The layer spacing, minimum direct gap, ionisation energy and electron affinity shown here for 7 sheets that contain selenium were obtained by calculation, with r2SCAN+rVV10 as the method and VASP as the program.

\begin{tabular}{lrrrrr}
\hline
crystal & form & layer spacing (Å) & minimum direct gap (eV) & ionisation energy (eV) & electron affinity (eV) \\
\hline
Sb4Te3Se3 & 2 layers & 10.172 & 0.4 & 5.06 & 4.736 \\
Sb4Se3S3 & 2 layers & 9.552 & 0.8 & 5.68 & 4.931 \\
Sc2Ge2Se5 & 2 layers & 15.926 & 1.0 & 5.94 & 4.932 \\
Zr2HfSnSe8 & 2 layers & 6.277 & 1.1 & 6.09 & 5.656 \\
WMoTe3Se & 2 layers & 7.141 & 1.2 & 5.16 & 3.983 \\
SnSe2 & 4 layers & 6.243 & 1.2 & 6.30 & 5.324 \\
WMoSe4 & 2 layers & 6.585 & 1.5 & 5.31 & 3.951 \\
\hline
\end{tabular}

As a rule, though not a strict one, the crystals with a larger minimum direct gap are those with a smaller layer spacing. WMoTe3Se does not fit this tendency: its minimum direct gap is larger than that of Zr2HfSnSe8 (1.2 eV against 1.1 eV), yet its layer spacing is larger (7.141 Å against 6.277 Å). The layer spacing spans from 6.243 Å for SnSe2 up to 15.926 Å for Sc2Ge2Se5.